### Calculated effective electron mass and band gap of crystals that contain oxygen

The table below lists the effective electron mass and band gap of 11 crystals that contain oxygen, as calculated with SCAN in VASP. Relaxation of the crystal structures had been carried out beforehand with PBEsol.

| crystal | structure | electron mass (mₑ) | band gap (eV) |
|---|---|---|---|
| Sr2ZrPbO6 | P4mm | 0.26 | 1.240 |
| Na2AsPH8O10 | Pm | 0.67 | 4.829 |
| MnO | R-3m | 0.33 | 1.745 |
| HfO2 | fluorite | 0.81 | 4.264 |
| CdSnO3 | C2/m | 0.17 | 0.886 |
| Mg3Zn2O5 | R-3m | 0.35 | 3.031 |
| Na2NbSbO6 | P4/mmm | 0.26 | 1.478 |
| Y2GaInO6 | P-6m2 | 0.40 | 2.803 |
| AlGaCu2O4 | P-3m1 | 0.56 | 1.663 |
| CaHf2PbO6 | P4/mmm | 0.70 | 3.351 |
| Cs3NbO8 | I-42m | 2.05 | 3.400 |

In general, a larger band gap goes together with a larger effective electron mass in this set, although the relation is not strict. Na2AsPH8O10 and Cs3NbO8 illustrate that the relation is not strict: Na2AsPH8O10 has the larger band gap of the two (4.829 eV against 3.400 eV), yet the smaller effective electron mass (0.67 mₑ against 2.05 mₑ). The band gap ranges from 0.886 eV for CdSnO3 to 4.829 eV for Na2AsPH8O10.